## Calculated longitudinal speed of sound and Young's modulus for crystals of three elements

This brief collects calculated values of longitudinal speed of sound and Young's modulus for 10 crystals of three elements. All calculations were done with PET-MAD-S 1.6 in UPET 0.3.1.

| crystal | longitudinal speed of sound (km/s) | Young's modulus (GPa) |
|---|---|---|
| SiSnC2 (P3m1) | 7.9 | 290.94 |
| ZrIn3N4 (Pm-3m) | 6.4 | 270.68 |
| SnPbC2 (P3m1) | 4.7 | 172.31 |
| TaNbPd2 (Pmma) | 4.5 | 125.52 |
| Zn3SnTe4 (Pm-3m) | 3.8 | 81.32 |
| Pb5SeS4 (C2/m) | 3.4 | 67.80 |
| Ga2TeS2 (I4_1md) | 3.8 | 55.05 |
| Cu5TeS4 (Cm) | 4.6 | 53.06 |
| Ca4Cl5F3 (Pm) | 4.2 | 34.62 |
| CsPbI3 (P4/mbm) | 2.3 | 17.40 |

The longitudinal speed of sound is highest for SiSnC2 and lowest for CsPbI3, with values of 7.9 km/s and 2.3 km/s. In most cases, a crystal whose Young's modulus is higher also has a higher longitudinal speed of sound. For Zn3SnTe4 and Cu5TeS4, the relation is reversed. The Young's modulus of Zn3SnTe4 is higher (81.32 GPa against 53.06 GPa), but its longitudinal speed of sound is lower (3.8 km/s against 4.6 km/s). On average, the longitudinal speed of sound is 3.5 km/s for the 3 crystals that contain lead, and 5.0 km/s for the rest.